Listed are 8 crystals that contain bromine with their mean nearest-neighbour distance and formation energy, as calculated with PET-MAD-S 1.6 in UPET. Mean atomic masses are taken from the formulas, not from the calculations.

| crystal | structure | mean nearest-neighbour distance (Å) | formation energy (eV/atom) | mean atomic mass (u) |
|---|---|---|---|---|
| Cs2BrCl | P4/mmm | 3.665 | −2.19 | 95 |
| RbBr | CsCl type | 3.584 | −2.08 | 83 |
| CsHgBr3 | P6_3/mmc | 3.047 | −1.30 | 115 |
| Rb2CdPbBr6 | P4/mmm | 3.004 | −1.52 | 97 |
| CsSnPbBr5 | Fmmm | 2.971 | −1.38 | 107 |
| Na2AuBr2Cl | P3m1 | 2.865 | −1.25 | 73 |
| PdPtBr8 | Imm2 | 2.465 | −0.38 | 94 |
| Zn3Br4F2 | I4/mmm | 2.233 | −1.44 | 62 |

- Where the mean nearest-neighbour distance is larger, the formation energy is mostly lower.
- CsHgBr3 departs from this. Its mean nearest-neighbour distance is larger than that of Zn3Br4F2 (3.047 Å against 2.233 Å), yet its formation energy is higher (−1.30 eV/atom against −1.44 eV/atom).
- The highest formation energy is found for PdPtBr8 and the lowest formation energy for Cs2BrCl, at −0.38 eV/atom and −2.19 eV/atom.